This table gives 11 crystals that contain germanium and their volume per atom and shear modulus. All values come from PBEsol calculations run in the unnamed code. Some of these crystals exist only on paper. Calculations of this kind do not show which of them can be made.

| crystal | volume per atom (Å³) | shear modulus (GPa) |
|---|---|---|
| VMoSi2Ge2 (Aem2) | 13.73 | 144.01 |
| Zr3Mn3Ir3SiGe2 (Imm2) | 14.40 | 80.13 |
| Sr6SiGeO2 (P4/mmm) | 24.88 | 40.67 |
| Cs2GePbI6 (Fm-3m) | 44.08 | 9.35 |
| Ge3Sn3N8 (P-6) | 14.21 | 51.80 |
| Pt4SiGe (C2/m) | 15.85 | 65.95 |
| IrGe (Pnma) | 15.43 | 63.38 |
| SiGe4SnN8 (C2/m) | 10.21 | 160.30 |
| Ti2TaGe6 (C222) | 15.55 | 110.23 |
| RuWGe2 (Heusler) | 14.27 | 47.06 |
| MgGeAsP (I2_12_12_1) | 23.21 | 27.41 |

- The volume per atom and the shear modulus tend to move in opposite directions. A larger volume per atom usually goes with a lower shear modulus.
- Compare Ti2TaGe6 and Ge3Sn3N8. The volume per atom is 15.55 Å³ for Ti2TaGe6 and 14.21 Å³ for Ge3Sn3N8. The shear modulus is 110.23 GPa for Ti2TaGe6 and 51.80 GPa for Ge3Sn3N8. So Ti2TaGe6 has the larger volume per atom but the higher shear modulus.
- An additional exception involves Pt4SiGe and RuWGe2. Pt4SiGe has a larger volume per atom, with 15.85 Å³ against 14.27 Å³ for RuWGe2. Its shear modulus of 65.95 GPa is nevertheless higher than the 47.06 GPa of RuWGe2.
- Cs2GePbI6 has the largest volume per atom in the table (44.08 Å³). The smallest belongs to SiGe4SnN8 (10.21 Å³).